This covers 9 crystals with the rock-salt structure. The Poisson's ratio, lattice parameter a and Young's modulus in the table were all obtained from vdW-DF-cx calculations in SIESTA.

```
crystal  Poisson's ratio  a (Å)  Young's modulus (GPa)
BN                  0.15  3.504                    790
TiN                 0.22  4.226                    484
ScN                 0.18  4.482                    391
HfN                 0.26  4.520                    400
NaF                 0.21  4.712                     72
InAs                0.32  5.708                     74
PbS                 0.27  5.963                     81
CdTe                0.31  6.044                     66
SnTe                0.25  6.365                     66
```

The highest Poisson's ratio here belongs to InAs, at 0.32. The lowest Poisson's ratio belongs to BN, at 0.15. Going up in Poisson's ratio, the lattice parameter a mostly goes up as well: a higher Poisson's ratio tends to come with a larger lattice parameter a. It doesn't hold for InAs and SnTe. With 0.32 against 0.25, InAs has the higher Poisson's ratio of the two, yet its lattice parameter a (5.708 Å) is smaller than that of SnTe (6.365 Å).